Crystals with the zinc-blende structure, computed band gaps

Calculations with HSE06 in the unnamed plane-wave code were carried out for 8 crystals with the zinc-blende structure. The table gives the resulting band gaps. The crystal structures were relaxed beforehand with PBE. The mean atomic mass is derived from the formula alone and does not come from the calculations.

| crystal | band gap (eV) | mean atomic mass (u) |
|---|---|---|
| HgTe | 0.000 | 164 |
| CdTe | 1.460 | 120 |
| CdS | 2.030 | 72 |
| ZnTe | 2.074 | 96 |
| AlAs | 2.146 | 51 |
| SiC | 2.239 | 20 |
| AgI | 2.511 | 117 |
| ZnS | 3.229 | 49 |

Crystals with a larger band gap tend to have a lower mean atomic mass. AgI and CdS run against this tendency. AgI has the larger band gap of the two (2.511 eV against 2.030 eV), yet its mean atomic mass is higher (117 u against 72 u).